## On the lattice parameters b of crystals of space group Fddd that contain sulfur

The table below lists the lattice parameters b of 6 crystals of space group Fddd that contain sulfur, as calculated with PBEsol in GPAW. No calculation was needed for the mean atomic mass, which was derived from the formula of each crystal.

| crystal | mean atomic mass (u) | b (Å) |
|---|---|---|
| Cs2TaAgS4 | 85.36 | 14.0731 |
| Cs2NaTaS4 | 74.75 | 14.0645 |
| Cs2LiVS4 | 56.49 | 13.6416 |
| K2VAgS4 | 45.66 | 12.8063 |
| K2LiVS4 | 33.04 | 12.5903 |
| Na2SO4 | 20.29 | 9.7971 |

Sorted by mean atomic mass, the crystals appeared in exactly the same order as when sorted by lattice parameter b. Averaged over the 3 crystals that contain caesium, the lattice parameter b was 13.9264 Å, and over the remaining ones 11.7312 Å. The largest lattice parameter b in the table was that of Cs2TaAgS4 (14.0731 Å), and the smallest was that of Na2SO4 (9.7971 Å). Whether every one of these crystals could be synthesised was not addressed by the calculations. Some were known only as hypothetical structures.